### Point defects in crystals that contain germanium and their distance to the site's neighbours and change in volume per atom

The table below lists the distance to the site's neighbours and change in volume per atom of 9 point defects in crystals that contain germanium, as calculated with PBE in Quantum ESPRESSO 7.5.

```
crystal,crystal structure,defect,mean distance to neighbours (Å),change in volume (%)
ZnGeN2,P3m1,11.1% Al,1.9053,0.145
GeSn4C3,P-43m,"B-doped, cell of 32 atoms",2.2186,-3.388
Si3Ge5Sn2,Imm2,20% P,2.3434,-3.406
SiGe7,R3m,"Al-doped, cell of 32 atoms",2.4753,0.512
SiGe4,I-4m2,12.5% Al,2.5154,1.067
SiGe2Sn,R3m,25% Bi,2.7669,2.398
Si3Ge4Pb,Pm,8.33% Bi,2.8051,3.288
Mg2Ge,antifluorite,"In-doped, cell of 24 atoms",2.8357,1.224
Nb5Ge3,I4/mcm,16.7% Bi,2.8399,4.530
```

A larger change in volume per atom is usually accompanied by a larger distance to the site's neighbours in this table. Not every pair follows the trend. ZnGeN2 with 11.1% Al, whose change in volume per atom is larger than that of Si3Ge5Sn2 with 20% P (0.145 % versus -3.406 %), has a distance to the site's neighbours of 1.9053 Å, which is smaller than the 2.3434 Å found for Si3Ge5Sn2 with 20% P.

The change in volume per atom is largest for Nb5Ge3 with 16.7% Bi, with 4.530 %, and smallest for Si3Ge5Sn2 with 20% P, with -3.406 %. A mean change in volume per atom of -1.465 % is found for the 3 entries that contain tin, against 1.794 % for the rest of the table.